## Results for crystals that contain nitrogen: formation energy, mean nearest-neighbour distance and density

The following table lists 6 crystals that contain nitrogen together with their formation energy, mean nearest-neighbour distance and density, values that were obtained from r2SCAN+D3(BJ)-ATM calculations carried out in the unnamed plane-wave code.

| crystal | formation energy (eV/atom) | mean nearest-neighbour distance (Å) | density (g/cm³) |
|---|---|---|---|
| Te2H3C4NO (P-1) | -0.001 | 1.36 | 3.4 |
| H3Se2C4NO (P-1) | -0.100 | 1.32 | 2.7 |
| H3C4S2NO (P-1) | -0.205 | 1.29 | 1.8 |
| VMoN2 (P-6m2) | -0.944 | 2.10 | 7.8 |
| ZrTiN2 (C2) | -1.941 | 2.15 | 6.4 |
| ZrTiN2 (Cm) | -1.949 | 2.16 | 6.4 |

The largest mean nearest-neighbour distance in the table is found for ZrTiN2 (Cm), namely 2.16 Å, and the smallest for H3C4S2NO, namely 1.29 Å. As a rough tendency, rather than a strict rule, the density is higher for those crystals whose mean nearest-neighbour distance is larger. An exception can be seen in ZrTiN2 (Cm) compared with VMoN2, since ZrTiN2 (Cm) has a larger mean nearest-neighbour distance (2.16 Å as opposed to 2.10 Å) but a lower density (6.4 g/cm³ as opposed to 7.8 g/cm³).